### Debye temperature, mean nearest-neighbour distance and Poisson's ratio of crystals that contain chlorine from calculation

For this numerical experiment the Debye temperature, mean nearest-neighbour distance and Poisson's ratio of 12 crystals that contain chlorine were calculated with PBEsol, using VASP 6.6.1, and the results are collected in the following table.

```
crystal     structure  elastic Debye temperature (K)  mean nearest-neighbour distance (Å)  Poisson's ratio
Li2HCl         P4/mmm                          574.3                               2.3500             0.19
Li4BrCl3         C2/m                          372.9                               2.5266             0.23
Rb2TiCl6        Fm-3m                          175.6                               2.5949             0.27
Rb2WCl6         Fm-3m                          155.7                               2.6099             0.28
Na2HCl         P4/mmm                          371.2                               2.6812             0.23
K2InAgCl6       Fm-3m                          190.4                               2.7478             0.37
Cs2LiBiCl6      Fm-3m                          183.5                               2.7984             0.28
PbCl2            Pnma                          149.6                               2.8488             0.34
K2HCl          P4/mmm                          266.8                               3.0287             0.25
Rb2BrCl        P4/mmm                          153.5                               3.3536             0.28
Cs4Cl3F         Pm-3m                          140.8                               3.3733             0.30
Rb4Br3Cl        Pm-3m                          145.3                               3.3899             0.29
```

The Poisson's ratio and the Debye temperature broadly move in opposite directions, so that crystals whose Poisson's ratio is higher usually have a lower Debye temperature. An exception to the trend appears when K2InAgCl6 is compared with Rb2BrCl. The Poisson's ratio of K2InAgCl6, 0.37, is higher than that of Rb2BrCl, 0.28, and still its Debye temperature is higher, 190.4 K against 153.5 K. The Poisson's ratio of K2InAgCl6, 0.37, is the highest in the set, whereas that of Li2HCl, 0.19, is the lowest.